Each row of the table is one of 7 crystals that contain silicon. The columns hold maximum zone-centre phonon frequency without LO shift and volume per atom, and these were computed in UPET 0.3.1 with PET-OMat-S.

| crystal | structure | max. phonon at Γ, no LO shift (cm⁻¹) | volume per atom (Å³) |
|---|---|---|---|
| PdPt5Si3 | C2 | 344.5 | 15.720 |
| PdSiGe | I-4m2 | 200.2 | 17.698 |
| IrRu7Si6Ge2 | Pm | 406.2 | 14.024 |
| Nb8Ni2SiSb | P422 | 417.2 | 17.125 |
| LiAgSi2B2 | P-3m1 | 774.8 | 13.681 |
| ZnSiN2 | R-3m | 709.0 | 8.794 |
| CoNi2IrSi4 | Pm | 438.8 | 12.771 |

The volume per atom and the maximum zone-centre phonon frequency without LO shift tend to move in opposite directions. A crystal with a larger volume per atom usually has a lower maximum zone-centre phonon frequency without LO shift. The tendency does not hold everywhere. Take Nb8Ni2SiSb and PdPt5Si3. The volume per atom of Nb8Ni2SiSb is 17.125 Å³ and that of PdPt5Si3 is 15.720 Å³, so Nb8Ni2SiSb has the larger volume per atom. Even so, the maximum zone-centre phonon frequency without LO shift of Nb8Ni2SiSb is higher than that of PdPt5Si3, 417.2 cm⁻¹ compared with 344.5 cm⁻¹. Of all the crystals here, PdSiGe has the largest volume per atom, with 17.698 Å³. The smallest volume per atom is found for ZnSiN2, with 8.794 Å³.